Calculated gap between filled and empty levels and defect formation energy of point defects in crystals that contain silicon

Calculations with PBEsol in Quantum ESPRESSO 7.5 provide the gap between filled and empty levels and defect formation energy of the 11 point defects in crystals that contain silicon gathered in the table below.

```
crystal	crystal structure	defect	gap between filled and empty levels (eV)	defect formation energy (eV)
LiSiBO4	I-4	O interstitial, cell of 36 atoms	4.1	2.2
Si5GeN8	Pm	Ge-on-Si antisite (site 4 of 5), cell of 28 atoms	3.9	2.5
Si2GeSn	Pmm2	Si vacancy (next to 2 Ge and 2 Si), +1.5% biaxial strain in the (001) plane, cell of 31 atoms	0.0	2.6
Zn2SiGeN4	Pc	Si-on-Ge antisite, cell of 32 atoms	2.8	-2.3
Si13Ge	Cm	Ge-on-Si antisite (site 4 of 13), cell of 42 atoms	0.5	0.0
Ti4Pt4SiGe3	Amm2	Ti vacancy (site 1 of 3), cell of 23 atoms	0.0	4.5
Si3Ge3N8	Pm	Ge-on-Si antisite (site 1 of 3), cell of 28 atoms	3.2	2.4
SiC3	P-4m2	C-on-Si antisite, +1% biaxial strain in the (001) plane, cell of 32 atoms	1.5	0.1
Si5GeSn2	Pmm2	Ge-on-Si antisite (next to 1 Ge, 2 Si and 1 Sn), cell of 32 atoms	0.0	-0.1
Si7Sn	Pm	Si vacancy (site 2 of 7), −1% biaxial strain in the (001) plane, cell of 31 atoms	0.0	1.4
SiGe5	Imm2	Ge interstitial, +1% biaxial strain in the (001) plane, cell of 31 atoms	0.0	3.2
```

The 3 crystals that contain nitrogen have a mean gap between filled and empty levels of 3.3 eV, whereas the others average 0.8 eV. If one sets the defect formation energy against the gap between filled and empty levels, no consistent pattern emerges for these crystals.